The table gives the outward shift of the neighbours, defect formation energy and maximum shift of a host atom calculated for 11 point defects in crystals that contain hafnium. The calculations were performed with MACE 0.3.16 at the MACE-MPA-0 level.

```json
[
  {"crystal": "ZrHfC2", "crystal structure": "P4/mmm", "defect": "Zr-on-Hf antisite, cell of 32 atoms", "mean outward shift of neighbours (Å)": 0.017, "defect formation energy (eV)": 0.29, "max. shift of a host atom (Å)": 0.017},
  {"crystal": "Zr3Hf3CN5", "crystal structure": "Cm", "defect": "Hf vacancy (site 1 of 3), cell of 35 atoms", "mean outward shift of neighbours (Å)": 0.128, "defect formation energy (eV)": 4.32, "max. shift of a host atom (Å)": 0.150},
  {"crystal": "BaHfCCl", "crystal structure": "R3m", "defect": "Cl-on-C antisite, cell of 28 atoms", "mean outward shift of neighbours (Å)": 0.378, "defect formation energy (eV)": -1.17, "max. shift of a host atom (Å)": 0.379},
  {"crystal": "HfTiCrN3", "crystal structure": "Imm2", "defect": "Hf vacancy, cell of 29 atoms", "mean outward shift of neighbours (Å)": 0.047, "defect formation energy (eV)": 3.03, "max. shift of a host atom (Å)": 0.199},
  {"crystal": "Zr2HfTiSi4O16", "crystal structure": "C2", "defect": "O vacancy (site 3 of 8), cell of 23 atoms", "mean outward shift of neighbours (Å)": -0.124, "defect formation energy (eV)": 5.70, "max. shift of a host atom (Å)": 0.149},
  {"crystal": "HfNbC2", "crystal structure": "R-3m", "defect": "Nb vacancy, cell of 27 atoms", "mean outward shift of neighbours (Å)": 0.093, "defect formation energy (eV)": 6.02, "max. shift of a host atom (Å)": 0.101},
  {"crystal": "HfSO", "crystal structure": "P2_13", "defect": "O vacancy, cell of 23 atoms", "mean outward shift of neighbours (Å)": 0.137, "defect formation energy (eV)": 5.88, "max. shift of a host atom (Å)": 0.137},
  {"crystal": "Zr2HfTiO8", "crystal structure": "I-42m", "defect": "Zr vacancy, cell of 23 atoms", "mean outward shift of neighbours (Å)": 0.495, "defect formation energy (eV)": 13.93, "max. shift of a host atom (Å)": 1.508},
  {"crystal": "Hf8N5", "crystal structure": "P-4m2", "defect": "Hf vacancy (site 2 of 4), cell of 25 atoms", "mean outward shift of neighbours (Å)": 0.010, "defect formation energy (eV)": 2.80, "max. shift of a host atom (Å)": 0.090},
  {"crystal": "Hf4AlN3", "crystal structure": "P6_3/mmc", "defect": "N vacancy (site 1 of 2), cell of 47 atoms", "mean outward shift of neighbours (Å)": 0.033, "defect formation energy (eV)": 3.66, "max. shift of a host atom (Å)": 0.049},
  {"crystal": "Zr3HfO8", "crystal structure": "I-42m", "defect": "Zr vacancy (site 2 of 2), cell of 23 atoms", "mean outward shift of neighbours (Å)": 0.298, "defect formation energy (eV)": 15.19, "max. shift of a host atom (Å)": 0.313}
]
```

In most cases, the outward shift of the neighbours is larger where the maximum shift of a host atom is larger. This tendency does not hold for the Hf vacancy in HfTiCrN3 and the O vacancy in HfSO. Although the Hf vacancy in HfTiCrN3 has the larger maximum shift of a host atom of the two (0.199 Å against 0.137 Å), its outward shift of the neighbours, 0.047 Å, is smaller than that of the O vacancy in HfSO, 0.137 Å. The maximum shift of a host atom of the Hf vacancy in Zr3Hf3CN5 and the O vacancy in Zr2HfTiSi4O16 is almost the same (0.150 Å and 0.149 Å), but their outward shift of the neighbours differs clearly (0.128 Å and -0.124 Å).

Only neutral defects are treated here. Their energies are referenced to the pure elements, with which atoms are exchanged.